**Table of crystals of three elements with density and formation energy**

For 10 crystals of three elements I ran PBE calculations in VASP 6.6.1. The table gives the resulting density and formation energy.

| crystal | structure | density (g/cm³) | formation energy (eV/atom) |
|---|---|---|---|
| Ga7Sb4As3 | R3m | 5.20 | -0.2086 |
| Mg4SO3 | Pm-3m | 3.08 | -2.0827 |
| Ge2SnTe3 | Cm | 5.91 | -0.1422 |
| GaIn3O6 | R-3 | 6.53 | -1.5955 |
| FeCo5Pt6 | Cmmm | 15.50 | -0.1132 |
| WSiGe | P4/mmm | 10.82 | -0.1003 |
| YbScSb4 | Amm2 | 7.65 | -0.5345 |
| ScTaMo2 | P2/m | 9.91 | 0.0978 |
| LiScS2 | P-6m2 | 2.28 | -1.6153 |
| ErVO4 | I-4m2 | 5.76 | -2.6204 |

The formation energy and the density tend to rise together in this table. Compare Ga7Sb4As3 and GaIn3O6. The formation energy of Ga7Sb4As3 is higher (-0.2086 eV/atom against -1.5955 eV/atom), but its density, 5.20 g/cm³, is lower than that of GaIn3O6, 6.53 g/cm³. Averaged over the 3 crystals that contain oxygen, the formation energy is -2.0995 eV/atom. For the others it is -0.3738 eV/atom.